I ran MACE-MPA-0 calculations in MACE 0.3.16 on 16 point defects in crystals that contain indium to get their distance to the site's neighbours and change in volume per atom. The table gives the results.

| crystal | crystal structure | defect | mean distance to neighbours (Å) | change in volume (%) |
|---|---|---|---|---|
| Ga2InCuO4 | P-6m2 | Cd-doped, cell of 32 atoms | 2.2350 | 2.78 |
| AlIn4As2P3 | R3m | S-doped, cell of 30 atoms | 2.6702 | 0.01 |
| AlInSbN | R3m | Si-doped, cell of 28 atoms | 2.4135 | 3.74 |
| Sc3InN4 | Pmm2 | Hg-doped, +2% biaxial strain in the (001) plane, cell of 32 atoms | 2.3649 | 0.88 |
| Ga2In2As3P | R3m | Sn-doped, cell of 32 atoms | 2.7000 | 1.40 |
| AlGaInAs3 | Cm | Hg-doped, cell of 24 atoms | 2.6496 | 2.41 |
| In2HgS4 | I4_1/amd | Sn-doped, cell of 28 atoms | 2.6430 | 0.30 |
| AlGa2InSbAs3 | Cm | Ge-doped, cell of 32 atoms | 2.5570 | -1.35 |
| InFeCo2 | Heusler | Cu-doped, cell of 32 atoms | 2.6226 | 0.52 |
| Al5InN6 | P3m1 | 20% Ge | 1.9481 | 4.72 |
| GaInP2 | R3m | Zn-doped, cell of 32 atoms | 2.3974 | -1.75 |
| In5SbP4 | I-4m2 | 25% S | 2.6424 | 0.93 |
| LiInO | P4/mmm | 25% Co | 2.0409 | 2.43 |
| InCu7O4 | C2/m | 25% N | 1.8253 | -3.83 |
| Al2GaIn2Sb5 | Imm2 | 20% Sn | 2.7305 | 1.19 |
| Ga2InAs3 | R3 | Zn-doped, cell of 24 atoms | 2.4747 | -1.93 |

Al5InN6 with 20% Ge has the largest change in volume per atom in the table, 4.72 %, and InCu7O4 with 25% N the smallest, -3.83 %. Knowing the change in volume per atom of a crystal in this table tells me little about its distance to the site's neighbours. Averaged over the 3 crystals that contain nitrogen, the change in volume per atom is 3.11 %. For the rest it is 0.24 %. Hg-doped AlGaInAs3 and LiInO with 25% Co are almost equal in change in volume per atom, at 2.41 % and 2.43 %. Their distances to the site's neighbours, 2.6496 Å and 2.0409 Å, are not.